Calculated distance to the site's neighbours and change in volume per atom for yttrium-doped crystals

The table lists the distance to the site's neighbours and change in volume per atom of 11 yttrium-doped crystals, all calculated with SevenNet-0+D3(BJ) in SevenNet.

| crystal | crystal structure | defect | mean distance to neighbours (Å) | change in volume (%) |
|---|---|---|---|---|
| MgZn2O3 | I-4m2 | Y-doped, cell of 30 atoms | 2.16 | 4.4 |
| MgZnO2 | P3m1 | Y-doped, cell of 36 atoms | 2.19 | 3.4 |
| MgVO2 | C2/m | Y-doped, cell of 32 atoms | 2.25 | 4.1 |
| Sc2TaNbO8 | P2 | Y-doped, cell of 24 atoms | 2.25 | 2.5 |
| NaScSe2O6 | Pnma | Y-doped, cell of 40 atoms | 2.25 | 2.6 |
| Zr3HfO8 | Pmm2 | Y-doped, cell of 48 atoms | 2.27 | 0.5 |
| Zr2HfTiO8 | P-42m | Y-doped, cell of 24 atoms | 2.34 | 2.9 |
| Hf3N4 | I-43d | Y-doped, cell of 28 atoms | 2.40 | 1.9 |
| Ba2H3NO6 | P-62m | Y-doped, cell of 24 atoms | 2.61 | -9.6 |
| BaSr7Ti8O24 | Pm-3m | Y-doped, cell of 40 atoms | 2.68 | -0.7 |
| SrC2 | I4/mmm | Y-doped, cell of 24 atoms | 2.72 | -4.2 |

Of all entries, Y-doped MgZn2O3 shows the largest change in volume per atom (4.4 %), while Y-doped Ba2H3NO6 shows the smallest change in volume per atom (-9.6 %). The distance to the site's neighbours and the change in volume per atom mostly move in opposite directions in this table. Compare Y-doped Zr2HfTiO8 and Y-doped Sc2TaNbO8. The distance to the site's neighbours of Y-doped Zr2HfTiO8 is larger, 2.34 Å against 2.25 Å, but its change in volume per atom is larger: 2.9 % against 2.5 %. The mean change in volume per atom comes to 4.0 % for the 3 crystals that contain magnesium, against -0.5 % for the rest.